Computed band gap and lattice parameter a, crystals of space group P-4m2

Here we list 6 crystals of space group P-4m2 together with their band gap and lattice parameter a. The values are results of AM05+U calculations that we run in VASP. The column for mean atomic mass comes from the formula alone.

```json
[
  {"crystal": "Gd2O3", "band gap (eV)": 1.452, "a (Å)": 3.808, "mean atomic mass (u)": 72},
  {"crystal": "Ni2AsBr", "band gap (eV)": 0.172, "a (Å)": 3.292, "mean atomic mass (u)": 68},
  {"crystal": "MgMnSe2", "band gap (eV)": 2.478, "a (Å)": 4.202, "mean atomic mass (u)": 59},
  {"crystal": "In2O3", "band gap (eV)": 0.000, "a (Å)": 3.692, "mean atomic mass (u)": 56},
  {"crystal": "MgMnS2", "band gap (eV)": 3.167, "a (Å)": 3.997, "mean atomic mass (u)": 36},
  {"crystal": "Al2O3", "band gap (eV)": 0.264, "a (Å)": 3.292, "mean atomic mass (u)": 20}
]
```

Most crystals that have a larger band gap also show a larger lattice parameter a. One departure is seen for Al2O3, whose band gap of 0.264 eV is larger than the 0.000 eV of In2O3, while its lattice parameter a of 3.292 Å is smaller than the 3.692 Å of In2O3.